What follows is a table of density, Debye temperature, shear modulus and minimum direct gap for 7 crystals of space group P4/mmm that contain oxygen, computed with the unnamed plane-wave code at the r2SCAN level.

```json
[
  {"crystal": "Ba2ZrHfO6", "density (g/cm³)": 7.2, "elastic Debye temperature (K)": 513.2, "shear modulus (GPa)": 104.8, "minimum direct gap (eV)": 4.029},
  {"crystal": "Cd2SO", "density (g/cm³)": 6.8, "elastic Debye temperature (K)": 330.5, "shear modulus (GPa)": 43.6, "minimum direct gap (eV)": 1.560},
  {"crystal": "YCd4SbO4", "density (g/cm³)": 6.7, "elastic Debye temperature (K)": 283.4, "shear modulus (GPa)": 33.1, "minimum direct gap (eV)": 0.330},
  {"crystal": "YCd4AsO4", "density (g/cm³)": 6.7, "elastic Debye temperature (K)": 311.6, "shear modulus (GPa)": 38.3, "minimum direct gap (eV)": 0.313},
  {"crystal": "YCd4PO4", "density (g/cm³)": 6.4, "elastic Debye temperature (K)": 330.1, "shear modulus (GPa)": 40.1, "minimum direct gap (eV)": 0.608},
  {"crystal": "Na2TaNbO6", "density (g/cm³)": 5.6, "elastic Debye temperature (K)": 654.2, "shear modulus (GPa)": 116.9, "minimum direct gap (eV)": 2.496},
  {"crystal": "MgZnO2", "density (g/cm³)": 5.3, "elastic Debye temperature (K)": 687.8, "shear modulus (GPa)": 103.0, "minimum direct gap (eV)": 3.699}
]
```

Of all entries, Na2TaNbO6 has the highest shear modulus, at 116.9 GPa, while YCd4SbO4 has the lowest shear modulus, at 33.1 GPa. As a rule, though not without exceptions, the crystals whose Debye temperature is higher are also those whose shear modulus is higher. An example that runs the other way is MgZnO2, whose Debye temperature of 687.8 K is higher than the 513.2 K of Ba2ZrHfO6, while its shear modulus, 103.0 GPa, is lower than the 104.8 GPa found for Ba2ZrHfO6. Splitting the table into the 4 crystals that contain cadmium and all others gives mean shear moduli of 38.8 GPa and 108.2 GPa, respectively. The shear modulus decreases throughout the series YCd4PO4 40.1 GPa, YCd4AsO4 38.3 GPa, YCd4SbO4 33.1 GPa, in which only one element changes, going down its group.